# Films with (11-20) faces that contain phosphorus: band gap and electron affinity

Listed below are the band gap and electron affinity of 8 films with (11-20) faces that contain phosphorus. All values were obtained from WC calculations in SIESTA 5.4.2. All crystal structures were relaxed beforehand with PBE.

```
crystal             crystal structure   film  band gap (eV)  electron affinity (eV)
GaAlP2(11-20)                     R3m  5.8 Å           0.45                   4.967
In2SbP(11-20)                    P3m1  6.7 Å           0.72                   4.215
ZnGeAsP(11-20)                    R3m  4.0 Å           1.13                   4.323
Ga2AsP(11-20)                     R3m  8.0 Å           1.17                   3.953
GaBP2(11-20)                     P3m1  3.5 Å           1.23                   4.274
AlGa2P3(11-20)                   P3m1  7.8 Å           1.26                   4.108
Al2In3As2P3(11-20)                R3m  4.1 Å           1.93                   3.513
Al2Ga3P5(11-20)                   R3m  3.9 Å           2.02                   3.622
```

In general, the electron affinity is smaller where the band gap is larger. Although the band gap of ZnGeAsP(11-20) (1.13 eV) is larger than that of In2SbP(11-20) (0.72 eV), the electron affinity of ZnGeAsP(11-20) (4.323 eV) is larger than that of In2SbP(11-20) (4.215 eV). The band gap ranges from 0.45 eV for GaAlP2(11-20) to 2.02 eV for Al2Ga3P5(11-20).